Crystals that contain oxygen: volume per atom and band gap

The table below lists the volume per atom and band gap of 15 crystals that contain oxygen, calculated with r2SCAN in the unnamed plane-wave code.

```json
[
  {"crystal": "HfO2", "structure": "I4/m", "volume per atom (Å³)": 14.22, "band gap (eV)": 4.3},
  {"crystal": "LaRuAsO", "structure": "P4/nmm", "volume per atom (Å³)": 18.22, "band gap (eV)": 0.0},
  {"crystal": "Tl3O", "structure": "Cu3Au type", "volume per atom (Å³)": 23.31, "band gap (eV)": 0.0},
  {"crystal": "TiO", "structure": "zinc blende", "volume per atom (Å³)": 12.23, "band gap (eV)": 0.0},
  {"crystal": "YbBiSb2O4", "structure": "P4/mmm", "volume per atom (Å³)": 18.39, "band gap (eV)": 0.0},
  {"crystal": "Ga2O3", "structure": "R-3c", "volume per atom (Å³)": 9.64, "band gap (eV)": 3.5},
  {"crystal": "SrO", "structure": "CsCl type", "volume per atom (Å³)": 14.94, "band gap (eV)": 3.3},
  {"crystal": "SiO2", "structure": "Im-3m", "volume per atom (Å³)": 19.84, "band gap (eV)": 6.2},
  {"crystal": "SiO2", "structure": "Ama2", "volume per atom (Å³)": 15.07, "band gap (eV)": 6.4},
  {"crystal": "TiO2", "structure": "Pbca", "volume per atom (Å³)": 10.70, "band gap (eV)": 2.7},
  {"crystal": "AgO", "structure": "zinc blende", "volume per atom (Å³)": 15.73, "band gap (eV)": 0.0},
  {"crystal": "SiO2", "structure": "I-43m", "volume per atom (Å³)": 19.70, "band gap (eV)": 6.3},
  {"crystal": "MgO", "structure": "zinc blende", "volume per atom (Å³)": 11.89, "band gap (eV)": 4.3},
  {"crystal": "Ba2SO", "structure": "P4/mmm", "volume per atom (Å³)": 28.00, "band gap (eV)": 2.0},
  {"crystal": "CuO", "structure": "WC type", "volume per atom (Å³)": 9.30, "band gap (eV)": 0.0}
]
```

No clear trend linked the volume per atom to the band gap in this set of crystals. The volume per atom hardly separated SrO (14.94 Å³) from SiO2 (Ama2) (15.07 Å³). The band gap did: 3.3 eV for SrO, 6.4 eV for SiO2 (Ama2). Of the crystals in the table, Ba2SO had the largest volume per atom (28.00 Å³) and CuO the smallest volume per atom (9.30 Å³).